Here we collect 16 crystals that contain magnesium together with their volume per atom, band gap and density. Every value was calculated with PBEsol, using GPAW 26.7.0.

```json
[
  {"crystal": "Mg3B2O6 (Pnnm)", "volume per atom (Å³)": 9.315, "band gap (eV)": 5.33, "density (g/cm³)": 3.09},
  {"crystal": "MgSe (NiAs type)", "volume per atom (Å³)": 20.291, "band gap (eV)": 2.38, "density (g/cm³)": 4.23},
  {"crystal": "MgZnMo2O8 (P2)", "volume per atom (Å³)": 10.815, "band gap (eV)": 2.36, "density (g/cm³)": 5.24},
  {"crystal": "CaMgSO (R3m)", "volume per atom (Å³)": 15.512, "band gap (eV)": 2.09, "density (g/cm³)": 3.01},
  {"crystal": "Mg2CdSe2S (Cmc2_1)", "volume per atom (Å³)": 25.522, "band gap (eV)": 2.05, "density (g/cm³)": 3.81},
  {"crystal": "MgZnTe2 (Pmn2_1)", "volume per atom (Å³)": 30.489, "band gap (eV)": 1.68, "density (g/cm³)": 4.70},
  {"crystal": "MgZn2Se3 (Imm2)", "volume per atom (Å³)": 23.603, "band gap (eV)": 1.62, "density (g/cm³)": 4.60},
  {"crystal": "Mg4TeSe3 (P3m1)", "volume per atom (Å³)": 27.802, "band gap (eV)": 1.61, "density (g/cm³)": 3.45},
  {"crystal": "Mg3HgTe4 (P-43m)", "volume per atom (Å³)": 33.592, "band gap (eV)": 1.23, "density (g/cm³)": 4.84},
  {"crystal": "CaMg3Te8 (R-3)", "volume per atom (Å³)": 29.925, "band gap (eV)": 1.20, "density (g/cm³)": 5.24},
  {"crystal": "Mg2Zn4Te3Se3 (P3m1)", "volume per atom (Å³)": 26.479, "band gap (eV)": 0.66, "density (g/cm³)": 4.86},
  {"crystal": "MgZnTl2H6 (Fm-3m)", "volume per atom (Å³)": 11.871, "band gap (eV)": 0.65, "density (g/cm³)": 7.06},
  {"crystal": "Mg3Zn2Hg3Se8 (Cmm2)", "volume per atom (Å³)": 26.165, "band gap (eV)": 0.62, "density (g/cm³)": 5.70},
  {"crystal": "CaMgCdSb2 (P3m1)", "volume per atom (Å³)": 27.628, "band gap (eV)": 0.60, "density (g/cm³)": 5.05},
  {"crystal": "Mg3BiAs (C2/m)", "volume per atom (Å³)": 24.374, "band gap (eV)": 0.22, "density (g/cm³)": 4.86},
  {"crystal": "Mg2Hg4Te3Se3 (P3m1)", "volume per atom (Å³)": 31.060, "band gap (eV)": 0.00, "density (g/cm³)": 6.55}
]
```

- Crystals with a larger band gap mostly have a lower density.
- MgZnMo2O8 and Mg4TeSe3 go against the tendency. Although the band gap of MgZnMo2O8 is larger (2.36 eV versus 1.61 eV), its density is higher than that of Mg4TeSe3 (5.24 g/cm³ versus 3.45 g/cm³).
- The density is highest for MgZnTl2H6, at 7.06 g/cm³, and lowest for CaMgSO, at 3.01 g/cm³.